### Table of bulk modulus, shear modulus, effective hole mass and volume per atom for crystals of space group P-43m

Calculations with PBEsol, performed in SIESTA 5.4.2, yield the bulk modulus, shear modulus, effective hole mass and volume per atom of the 14 crystals of space group P-43m listed below. Not all of these crystals are necessarily accessible in practice. Calculations of this kind do not settle the question, and some of the crystals exist only on paper.

\begin{tabular}{lrrrr}
\hline
crystal & bulk modulus (GPa) & shear modulus (GPa) & hole mass (mₑ) & volume per atom (Å³) \\
\hline
B4PN3 & 282.9 & 266.65 & 0.42 & 7.3 \\
B4P3N & 189.9 & 181.61 & 0.27 & 10.2 \\
Si5Sn3 & 67.3 & 42.18 & 0.15 & 25.4 \\
Li4Zn4Sb3P & 58.6 & 33.16 & 0.12 & 19.4 \\
Zn4TeSe3 & 57.1 & 22.92 & 0.21 & 24.3 \\
NaLi4Ag3S4 & 54.5 & 19.43 & 0.46 & 17.8 \\
Cu4IBr3 & 47.5 & 11.48 & 0.53 & 23.6 \\
Cu4I3Br & 45.6 & 13.41 & 0.46 & 26.1 \\
Li4Mg4BiAs3 & 45.5 & 32.63 & 0.22 & 21.2 \\
Mg4TeSe3 & 43.5 & 14.25 & 0.47 & 28.4 \\
Na5Ag3Se4 & 42.0 & 18.15 & 0.26 & 23.0 \\
Li4Mg4Bi3As & 37.0 & 25.22 & 0.12 & 24.4 \\
NbAu3Se4 & 35.4 & 15.11 & 0.47 & 27.7 \\
NaAg3I4 & 25.4 & 2.44 & 0.55 & 36.4 \\
\hline
\end{tabular}

A mean effective hole mass of 0.51 mₑ is found for the 3 crystals that contain iodine, and one of 0.29 mₑ for the rest. Crystals with a larger effective hole mass tend to have a lower shear modulus. Of B4PN3 and Li4Mg4Bi3As, it is B4PN3 that has the larger effective hole mass (0.42 mₑ, against 0.12 mₑ for Li4Mg4Bi3As). Its shear modulus, however, is higher: 266.65 GPa against 25.22 GPa.